The table below lists the Young's modulus and bulk modulus of 12 crystals that contain titanium, all calculated with MACE-MPA-0+D3(BJ) in MACE.

```
crystal	structure	Young's modulus (GPa)	bulk modulus (GPa)
TiSiO4	I4_1md	362.11	257.5
BaSrHfTiO6	P4/mmm	260.33	171.4
ZrHfTiGeO8	I-4	222.71	225.1
Zr2TiSiO8	I-4m2	196.17	203.2
TiZnO3	C2/m	176.18	123.4
Sr2ZrTiO6	Amm2	157.08	134.4
ZrHf4Ti3S16	P-3m1	61.41	39.7
ZrHfTi2O8	Pm	60.80	45.7
ZrTiO4	Pmc2_1	58.27	43.3
ZrTiSe2S2	P3m1	52.55	44.1
TiO2	P3_121	26.37	13.5
ZrTiCl8	P2	19.57	14.8
```

TiSiO4 has the highest bulk modulus in the table, at 257.5 GPa, and TiO2 the lowest, at 13.5 GPa. Crystals with a higher Young's modulus tend to have a higher bulk modulus as well, though not in every case. Not every crystal fits. ZrHf4Ti3S16 has a Young's modulus of 61.41 GPa and ZrTiSe2S2 one of 52.55 GPa, so the Young's modulus of ZrHf4Ti3S16 is higher. Yet the bulk modulus of ZrHf4Ti3S16 is lower: 39.7 GPa against 44.1 GPa. Split the table in two. The 9 crystals that contain oxygen average 135.3 GPa in bulk modulus, the others 32.9 GPa.

Calculations like these cannot tell us whether all of these crystals can actually be made, and some of them exist only on paper.